# The maximum atomic spin moment, degree of spin polarisation near the Fermi level and mean nearest-neighbour distance of crystals of space group R-3m

For 8 crystals of space group R-3m, we calculated the maximum atomic spin moment, degree of spin polarisation near the Fermi level and mean nearest-neighbour distance with PBE, using VASP 6.6.1. The results are collected in the table that follows.

```
crystal	max. spin moment of an atom (μB)	degree of spin polarisation (%)	mean nearest-neighbour distance (Å)
NiAg2O2	0.515	63	2.234
Ni4Pt	0.718	78	2.498
Fe4Co	2.585	6	2.454
Fe2Co4SiSb	2.738	25	2.389
FeAg	2.857	69	2.745
Mn2InNi4Sb	3.606	28	2.593
LuMnIn2Ni4	3.608	22	2.606
GdYP2	6.787	26	2.846
```

The largest mean nearest-neighbour distance belongs to GdYP2 (2.846 Å), while NiAg2O2 has the smallest (2.234 Å). There is a general tendency in the table for a larger mean nearest-neighbour distance to go along with a larger maximum atomic spin moment. The tendency does not hold everywhere. Compared with Fe2Co4SiSb, Ni4Pt has a larger mean nearest-neighbour distance (2.498 Å against 2.389 Å) but a smaller maximum atomic spin moment (0.718 μB against 2.738 μB).